Computed band gaps across crystals of space group P3m1

We calculate band gaps for 10 crystals of space group P3m1 with PW91, using GPAW, and list them below. A prior relaxation with PBE supplies the structures used here. Unlike the other values, the mean atomic mass follows directly from the formula.

| crystal | mean atomic mass (u) | band gap (eV) |
|---|---|---|
| Mg3SeS2 | 36 | 2.626 |
| Al6As5P | 47 | 1.639 |
| ZnCdSeS | 72 | 1.058 |
| Al6SbAs5 | 55 | 0.646 |
| Ga6As5P | 69 | 0.328 |
| Ge2Sn | 88 | 0.000 |
| AlGa4BiN6 | 50 | 0.000 |
| AgAuSn2 | 136 | 0.000 |
| K2Cd2SbP | 76 | 0.000 |
| In6As5P | 91 | 0.000 |

Going down the group, each step reduces the band gap: Al6As5P 1.639 eV, Ga6As5P 0.328 eV, In6As5P 0.000 eV. Sorting by mean atomic mass roughly reverses the order by band gap: the higher the mean atomic mass, the smaller the band gap, on the whole. Not every pair follows the rule. The mean atomic mass of ZnCdSeS is higher than that of AlGa4BiN6, 72 u against 50 u, yet its band gap, 1.058 eV, is larger than that of AlGa4BiN6, 0.000 eV.